Computed Fermi velocity, density, density of states near the Fermi level and volume per atom of elemental crystals

The table lists 16 elemental crystals with their Fermi velocity, density, density of states near the Fermi level and volume per atom. All values were calculated with HSE06 in VASP 6.6.1.

| crystal | mean Fermi velocity (×10⁵ m/s) | density (g/cm³) | DOS within 0.2 eV of the Fermi level (states/eV per atom) | volume per atom (Å³) |
|---|---|---|---|---|
| Cu (fcc) | 14.836 | 8.84 | 0.223 | 11.94 |
| Au (fcc) | 16.598 | 18.61 | 0.231 | 17.57 |
| Ag (bcc) | 16.279 | 9.99 | 0.243 | 17.94 |
| Cu (bcc) | 14.030 | 8.80 | 0.245 | 12.00 |
| Cu (hcp) | 13.391 | 8.79 | 0.245 | 12.01 |
| Li (bcc) | 10.298 | 0.56 | 0.394 | 20.66 |
| Li (R-3m) | 9.390 | 0.56 | 0.402 | 20.49 |
| Li (hcp) | 9.653 | 0.56 | 0.407 | 20.51 |
| Li (fcc) | 9.631 | 0.56 | 0.415 | 20.46 |
| Ti (hcp) | 4.843 | 4.67 | 0.512 | 17.03 |
| Sb (bcc) | 16.663 | 7.76 | 0.526 | 26.07 |
| Ru (hcp) | 9.344 | 12.70 | 0.577 | 13.22 |
| Ru (fcc) | 9.142 | 12.63 | 0.802 | 13.28 |
| Ta (hcp) | 6.240 | 16.33 | 0.989 | 18.40 |
| Nb (hcp) | 6.253 | 8.44 | 1.042 | 18.27 |
| Ru (bcc) | 6.917 | 12.27 | 1.134 | 13.68 |

Among these crystals, the density of states near the Fermi level of Ru (bcc) is highest, namely 1.134 states/eV per atom. That of Cu (fcc) is lowest, namely 0.223 states/eV per atom. An inverse trend is visible. Crystals with a higher Fermi velocity mostly show a lower density of states near the Fermi level. Not every pair follows this. Sb has a Fermi velocity of 16.663 ×10⁵ m/s, and Cu (hcp) one of 13.391 ×10⁵ m/s. The density of states near the Fermi level of Sb is higher, however, at 0.526 states/eV per atom compared with 0.245 states/eV per atom. On average, the density of states near the Fermi level is 0.838 states/eV per atom for the 3 crystals that contain ruthenium, and 0.452 states/eV per atom for the rest.